Crystals that contain germanium and their computed band gaps

For 13 crystals that contain germanium, the following table gives the band gaps. These values come from calculations with r2SCAN+D3(BJ), carried out in VASP. It should be kept in mind that the geometries come from a prior relaxation with PBE. The mean atomic mass requires no calculation of the crystal at all, since it follows from the formula.

| crystal | structure | band gap (eV) | mean atomic mass (u) |
|---|---|---|---|
| ZnGeN2 | R3m | 0.0 | 41.51 |
| Si2GeSn3N8 | Pm | 1.4 | 42.64 |
| ZnGeAs2 | R3m | 0.0 | 71.96 |
| MgGeO3 | C2/c | 3.2 | 28.99 |
| Si3GeO8 | C2/m | 4.3 | 23.74 |
| K2Hg3Ge2Se8 | C2 | 1.3 | 97.13 |
| SiGe2SnO8 | P1 | 3.5 | 35.00 |
| SiGe2SnO8 | P2/m | 2.1 | 35.00 |
| GeO2 | I-4m2 | 4.2 | 34.88 |
| Si3Ge3N8 | Imm2 | 2.6 | 29.59 |
| Si2GeC | Cm | 0.0 | 35.20 |
| In2CdGeO6 | P-6m2 | 0.0 | 51.07 |
| Si2GeC | R3m | 0.0 | 35.20 |

If we separate out the 6 crystals that contain oxygen, their mean band gap is 2.9 eV, while the others average 0.8 eV. If we order the crystals by band gap, we see that those with a larger band gap mostly have a lower mean atomic mass, though not in every case. Compare K2Hg3Ge2Se8 with ZnGeN2: K2Hg3Ge2Se8 has the larger band gap, 1.3 eV against 0.0 eV, while its mean atomic mass of 97.13 u is higher than the 41.51 u of ZnGeN2. The same reversal appears when Si2GeSn3N8 is compared with Si2GeC (Cm). The band gap of Si2GeSn3N8, 1.4 eV, is larger than that of Si2GeC (Cm), 0.0 eV, whereas the mean atomic mass of Si2GeSn3N8 is higher, at 42.64 u against 35.20 u.